For 8 crystals that contain zirconium, the band gaps were calculated with revTPSS, using VASP 6.6.1, and the results are collected in the following table. Prior to these calculations, each crystal structure was relaxed with PBEsol. Unlike the other columns, the mean atomic mass is obtained from the formula alone and was not calculated.

```
crystal,mean atomic mass (u),band gap (eV)
Sr2ZrRuO6 (I4/m),46.35,0.000
Sr2ZrSnO6 (Fm-3m),48.12,4.329
ZrS2 (fluorite),51.78,0.000
Li2ZrSiO5 (P4/nmm),23.69,4.930
ZrGeO4 (P4/mmm),37.98,0.000
ZrHfO4 (I4_1/a),55.62,4.396
ScZrHf2N (Cmcm),101.43,0.000
ZrHfS4 (Pmmn),66.33,0.792
```

A mean band gap of 2.731 eV is obtained for the 5 crystals that contain oxygen, and one of 0.264 eV for the rest. The mean atomic mass and the band gap appear to vary independently of each other in this set. These calculations say nothing about whether each crystal can be made. Some of the crystals considered exist only on paper.